Computed change in volume per atom, maximum gap near the Fermi level and distance to the site's neighbours for magnesium-doped crystals

For 14 magnesium-doped crystals, the table gives the change in volume per atom, maximum gap near the Fermi level and distance to the site's neighbours. These are calculated values, obtained with PBE in VASP 6.6.1.

```
crystal     crystal structure                                                                defect  change in volume (%)  max. gap near the Fermi level (eV)  mean distance to neighbours (Å)
K2NiF4                 I4/mmm                                            Mg-doped, cell of 28 atoms                  -0.1                               1.764                           2.0149
Al5GaN6                  P31m                                            Mg-doped, cell of 36 atoms                   1.3                               3.478                           2.0478
ScAl3N4                    Cm                                            Mg-doped, cell of 32 atoms                  -0.6                               3.299                           2.0546
LiTa2AgO6                  R3                                            Mg-doped, cell of 40 atoms                  -0.2                               2.154                           2.1812
ScGaN2                   R-3m                                            Mg-doped, cell of 28 atoms                   0.6                               1.551                           2.2252
Cu3AsS4                Pmn2_1                                            Mg-doped, cell of 32 atoms                   2.5                               1.059                           2.4697
GaIn2P3                  P3m1                                            Mg-doped, cell of 24 atoms                  -0.8                               0.522                           2.5134
Al3As2P                    Cm                                            Mg-doped, cell of 36 atoms                   0.9                               1.492                           2.5527
ScAlGaInS6                 R3                                            Mg-doped, cell of 40 atoms                   0.6                               1.311                           2.5566
ZnSe                 wurtzite                                            Mg-doped, cell of 36 atoms                   0.8                               1.238                           2.5682
AlAs              zinc blende                                            Mg-doped, cell of 32 atoms                   1.0                               1.495                           2.5869
Al3InAs4                P-43m                                            Mg-doped, cell of 32 atoms                   1.0                               1.083                           2.6026
ZnTe                 wurtzite  Mg-doped, +0.8% biaxial strain in the (0001) plane, cell of 36 atoms                   0.4                               1.113                           2.7885
Cd4HgTe5                  R3m                                            Mg-doped, cell of 30 atoms                  -0.3                               0.219                           2.8241
```

Of all the crystals listed, Mg-doped Cd4HgTe5 has the largest distance to the site's neighbours (2.8241 Å) and Mg-doped K2NiF4 the smallest (2.0149 Å). As a rule, the maximum gap near the Fermi level is smaller where the distance to the site's neighbours is larger, with some exceptions. One exception is Mg-doped AlAs, with a distance to the site's neighbours of 2.5869 Å and a maximum gap near the Fermi level of 1.495 eV, compared with Mg-doped Cu3AsS4, with a distance to the site's neighbours of 2.4697 Å and a maximum gap near the Fermi level of 1.059 eV. Its distance to the site's neighbours is larger, but its maximum gap near the Fermi level is larger. Averaged over the 3 crystals that contain nitrogen, the distance to the site's neighbours is 2.1092 Å. For the rest of the table it is 2.5144 Å.